Films that contain oxygen: mean nearest-neighbour distance, electron affinity, surface energy and ionisation energy

The table below lists mean nearest-neighbour distance, electron affinity, surface energy and ionisation energy for 14 films that contain oxygen. All values are calculated, using PBEsol in Quantum ESPRESSO.

\begin{tabular}{lrrrrrr}
\hline
crystal & crystal structure & film & mean nearest-neighbour distance (Å) & electron affinity (eV) & surface energy (J/m²) & ionisation energy (eV) \\
\hline
CdSnO3(11-20) & R-3 & 11.0 Å & 2.072 & 5.8 & 1.21 & 6.89 \\
SnO2(001) & rutile & 4.8 Å & 1.971 & 5.7 & 2.15 & 6.25 \\
Ta2O5(001) & C2/c & 13.4 Å & 1.880 & 5.7 & 1.69 & 8.44 \\
ZnCdO2(11-20) & P3m1 & 6.8 Å & 1.965 & 5.0 & 0.75 & 5.88 \\
TaVO5(010) & P2\_1/m & 7.4 Å & 1.773 & 4.9 & 0.56 & 6.63 \\
Zn2SO(110) & P4/mmm & 9.5 Å & 2.177 & 4.9 & -0.08 & 5.46 \\
MgZn3O4(100) & Imm2 & 5.2 Å & 1.934 & 4.1 & 1.20 & 5.41 \\
Al2CO(11-20) & P-6m2 & 5.2 Å & 1.934 & 3.1 & 1.42 & 4.90 \\
Ba2LaSbO6(010) & C2/m & 9.1 Å & 2.157 & 3.0 & 1.27 & 5.08 \\
ZrO2(100) & C2/m & 12.6 Å & 1.996 & 2.9 & 0.90 & 7.18 \\
BaBiBrO2(100) & I4mm & 4.1 Å & 2.424 & 2.8 & 0.42 & 5.56 \\
LaNbO4(010) & C2/c & 5.7 Å & 1.927 & 2.6 & 0.98 & 6.84 \\
MgO(110) & rock salt & 14.9 Å & 2.064 & 2.5 & 2.32 & 4.69 \\
La3YO6(010) & Cm & 5.8 Å & 2.239 & 1.3 & 1.16 & 3.88 \\
\hline
\end{tabular}

For surface energy, MgO(110) is at the top with 2.32 J/m². Zn2SO(110) is at the bottom with -0.08 J/m². Mean nearest-neighbour distance and surface energy don't seem related here. Neither one tells you much about the other. Compare CdSnO3(11-20) and MgO(110). Their mean nearest-neighbour distances are close, 2.072 Å and 2.064 Å. Their surface energies, 1.21 J/m² and 2.32 J/m², are clearly apart.